For each of 8 crystals that contain aluminium, the mean nearest-neighbour distance and Fermi velocity were calculated with r2SCAN+D3(BJ), using GPAW 26.7.0, and are entered in the table.

```
crystal           mean nearest-neighbour distance (Å)  mean Fermi velocity (×10⁵ m/s)
BaAlSi (P-6m2)                                   2.85                           4.952
AlSbP2 (P-4m2)                                   2.45                           5.253
AlP (rock salt)                                  2.51                           6.471
AlAs (rock salt)                                 2.62                           7.510
AlSb (rock salt)                                 2.85                           8.847
AlAg (WC type)                                   2.76                          10.007
AlSb (I-4m2)                                     2.81                          12.211
AlP (WC type)                                    2.54                          12.381
```

The highest Fermi velocity in the table is that of AlP (WC type) (12.381 ×10⁵ m/s), the lowest that of BaAlSi (4.952 ×10⁵ m/s). Sorting by mean nearest-neighbour distance does not put the Fermi velocity in any recognisable order. Moving one element down its group gives AlP (rock salt) 6.471 ×10⁵ m/s, AlAs 7.510 ×10⁵ m/s, AlSb (rock salt) 8.847 ×10⁵ m/s, a rise in the Fermi velocity at every step.